Crystals of three elements: calculated density and mean nearest-neighbour distance

For 14 crystals of three elements, the density and mean nearest-neighbour distance were computed with PET-MAD-S 1.6. The program used was UPET 0.3.1. The table summarises the results. The mean atomic mass is included for comparison. It is fixed by the formula and is not a computed result.

```
crystal,mean atomic mass (u),density (g/cm³),mean nearest-neighbour distance (Å)
Sc3AlC (Pm-3m),35,3.2,2.436
Ti3P2S3 (P-62m),38,3.7,2.447
Rb2PtCl6 (Fm-3m),64,3.8,2.605
Sn2SeS3 (C2),69,3.9,2.432
NaCuAs (P6_3/mmc),54,4.4,2.605
MgAu4S6 (R-3m),91,5.8,2.432
Mg2Hg3Te5 (I-4m2),129,6.2,2.815
ZnSnO3 (C2/m),46,6.3,1.958
Ga2InN3 (P3m1),49,6.4,1.970
Ga3In2N5 (R3m),51,6.5,1.992
AlGa4Bi5 (I-4),135,7.0,2.753
SnPbBi2 (P-6m2),186,7.7,3.071
Zr4HfN5 (Immm),61,8.4,2.277
Ir2RuW (Pmm2),167,19.3,2.696
```

Of the crystals in the table, SnPbBi2 has the largest mean nearest-neighbour distance, 3.071 Å, and ZnSnO3 has the smallest, 1.958 Å. Broadly speaking, the mean nearest-neighbour distance increases with the mean atomic mass in this set, so that a higher mean atomic mass generally means a larger mean nearest-neighbour distance. Not every crystal fits this picture. For MgAu4S6 the mean atomic mass is 91 u, which is higher than the 54 u of NaCuAs, but for NaCuAs the mean nearest-neighbour distance is 2.605 Å, and that of MgAu4S6, 2.432 Å, is smaller.